Computed minimum direct gaps across crystals that contain copper

Using VASP with HSE03, we obtained the minimum direct gaps of 14 crystals that contain copper, listed below. Before the calculations, the structures were relaxed using PBEsol. Unlike the other columns, the mean atomic mass follows from the composition. Whether each of these crystals can actually be made is not settled by such calculations, and some are known only on paper.

| crystal | structure | minimum direct gap (eV) | mean atomic mass (u) |
|---|---|---|---|
| GaInCu2Se4 | I-4 | 0.9 | 78 |
| CsCuS2 | Cmcm | 1.8 | 65 |
| CdCu2SnO4 | C2/m | 1.6 | 53 |
| InCuO2 | R-3m | 2.4 | 53 |
| TiCu4S4 | I-42m | 2.6 | 48 |
| Cu2O | Pn-3m | 1.8 | 48 |
| K2CuSbCl6 | Fm-3m | 2.7 | 48 |
| AlInCu2O4 | P2/m | 2.4 | 42 |
| GaCuO2 | P6_3/mmc | 3.5 | 41 |
| AlGaCu2O4 | P-3m1 | 3.7 | 36 |
| AlGaCu2O4 | P2/m | 2.8 | 36 |
| CuScO2 | P6_3/mmc | 3.6 | 35 |
| CuScO2 | R-3m | 3.4 | 35 |
| KSc2CuO4 | C2/m | 4.1 | 32 |

The minimum direct gap and the mean atomic mass broadly move in opposite directions: where the minimum direct gap is larger, the mean atomic mass is mostly lower. For InCuO2 and Cu2O the pattern is reversed: InCuO2 leads in minimum direct gap (2.4 eV against 1.8 eV), yet its mean atomic mass is higher (53 u against 48 u). In this set, the minimum direct gap spans 0.9 eV (GaInCu2Se4) to 4.1 eV (KSc2CuO4).